This entry collects the change in volume per atom and distance to the site's neighbours of 13 point defects in crystals that contain nitrogen. All values come from PBEsol calculations run in VASP.

```
crystal     crystal structure                                               defect  change in volume (%)  mean distance to neighbours (Å)
ZrN                 NiAs type                                              12.5% P                  6.53                             2.45
AlInBN3                    Cm                                             16.7% Si                 15.39                             2.47
NbN                   WC type  5.56% Sn, +0.75% biaxial strain in the (0001) plane                  0.81                             2.37
Sc2Al3GaN6               Amm2                                              4.17% C                  0.56                             2.12
Sc3InN4                  R-3m                           Zn-doped, cell of 32 atoms                 -1.21                             2.29
Ga3AlN4                    Pm                           Mn-doped, cell of 32 atoms                  0.64                             1.96
Ge2SnN4                  Imma                                              6.25% C                  0.87                             2.07
ZrTiCN                 P4/mmm                           Nb-doped, cell of 32 atoms                  0.42                             2.26
VFeN2                   P-4m2                           Mn-doped, cell of 32 atoms                 -0.92                             1.81
NbVN2                    Pmm2                                               25% Sb                  2.97                             2.29
Nb2VCN2                 P-6m2                           Bi-doped, cell of 24 atoms                  5.93                             2.36
ScInN2                   R-3m                            S-doped, cell of 28 atoms                  4.17                             2.50
ZnSiN2                   R-3m                           Ga-doped, cell of 28 atoms                  1.34                             2.20
```

At 15.39 %, the change in volume per atom of AlInBN3 with 16.7% Si is the largest listed, whereas that of Zn-doped Sc3InN4, at -1.21 %, is the smallest. Crystals with a larger change in volume per atom tend to have a larger distance to the site's neighbours as well, though the trend is not strict. Compare Ge2SnN4 with 6.25% C with Zn-doped Sc3InN4. The former has the larger change in volume per atom, 0.87 % against -1.21 %, but its distance to the site's neighbours is smaller, 2.07 Å against 2.29 Å. A similar exception holds for NbVN2 with 25% Sb compared with NbN with 5.56% Sn: with 2.97 % against 0.81 %, NbVN2 with 25% Sb has the larger change in volume per atom, but its distance to the site's neighbours is smaller, at 2.29 Å as opposed to 2.37 Å for NbN with 5.56% Sn. A mean change in volume per atom of 6.12 % is found for the 3 crystals that contain indium, compared with 1.92 % for all other entries.